## Crystals that contain arsenic: estimated Vickers hardness, c-axis lattice thermal conductivity at 300 K, elastic constant C44 and transverse speed of sound

This table gives 14 crystals that contain arsenic with their estimated Vickers hardness, c-axis lattice thermal conductivity at 300 K, elastic constant C44 and transverse speed of sound, calculated in the unnamed code with PBEsol.

| crystal | structure | estimated Vickers hardness (GPa) | c-axis lattice thermal conductivity at 300 K (W/(m K)) | C44 (GPa) | transverse speed of sound (km/s) |
|---|---|---|---|---|---|
| B7Sb2As2P3 | R3m | 18.1 | 53.46 | 107 | 4.995 |
| Al5As3P2 | R3m | 6.3 | 29.37 | 37 | 3.617 |
| Ga7Sb2As2P3 | R3m | 6.2 | 9.40 | 36 | 2.864 |
| Al7As6P | R3m | 6.1 | 37.48 | 36 | 3.383 |
| Ga5InAs6 | P3m1 | 5.6 | 11.42 | 31 | 2.638 |
| Ga7Sb3As4 | R3m | 5.2 | 12.22 | 32 | 2.526 |
| Al2Ga4Sb3As3 | P3m1 | 5.1 | 12.89 | 31 | 2.611 |
| Ga4In3As7 | R3m | 5.0 | 10.88 | 30 | 2.468 |
| AlGaSbAs | P3m1 | 4.9 | 10.63 | 27 | 2.629 |
| Ga4B2Sb3As3 | P3m1 | 4.9 | 5.49 | 36 | 2.420 |
| Ga2InSbAs2 | P3m1 | 4.5 | 5.52 | 26 | 2.329 |
| Ga4In2Sb3As3 | P3m1 | 4.5 | 10.30 | 26 | 2.312 |
| AlIn5As2P4 | P3m1 | 4.4 | 6.75 | 25 | 2.496 |
| In6SbAs3P2 | P3m1 | 3.8 | 6.79 | 21 | 2.166 |

Crystals with a higher c-axis lattice thermal conductivity at 300 K mostly have a higher estimated Vickers hardness, with some exceptions. Al2Ga4Sb3As3 and Ga7Sb2As2P3 go against this: Al2Ga4Sb3As3 has the higher c-axis lattice thermal conductivity at 300 K (12.89 W/(m K) against 9.40 W/(m K)) but the lower estimated Vickers hardness (5.1 GPa against 6.2 GPa).